The following 9 films with (0001) faces were calculated with PBEsol in FLEUR. The table gives their density of states near the Fermi level and surface energy.

| crystal | crystal structure | film | DOS within 0.2 eV of the Fermi level (states/eV per atom) | surface energy (J/m²) |
|---|---|---|---|---|
| Ag(0001) | hcp | 9.4 Å | 0.3 | 1.02 |
| In3Ni2(0001) | P-3m1 | 15.8 Å | 0.4 | 1.22 |
| InC(0001) | P6_3/mmc | 10.0 Å | 0.5 | 0.52 |
| Na(0001) | hcp | 15.5 Å | 0.5 | 0.24 |
| Li(0001) | hcp | 20.0 Å | 0.5 | 0.53 |
| NaBi3(0001) | P6_3/mmc | 11.2 Å | 0.7 | 0.33 |
| TaCo3(0001) | R-3m | 16.4 Å | 1.3 | 3.08 |
| Ti(0001) | P6/mmm | 10.3 Å | 1.3 | 2.69 |
| La(0001) | P6_3/mmc | 14.7 Å | 1.6 | 0.77 |

La(0001) shows the highest density of states near the Fermi level in the table (1.6 states/eV per atom). The lowest density of states near the Fermi level belongs to Ag(0001) (0.3 states/eV per atom). Sorting by density of states near the Fermi level does not produce any recognizable order in the surface energy.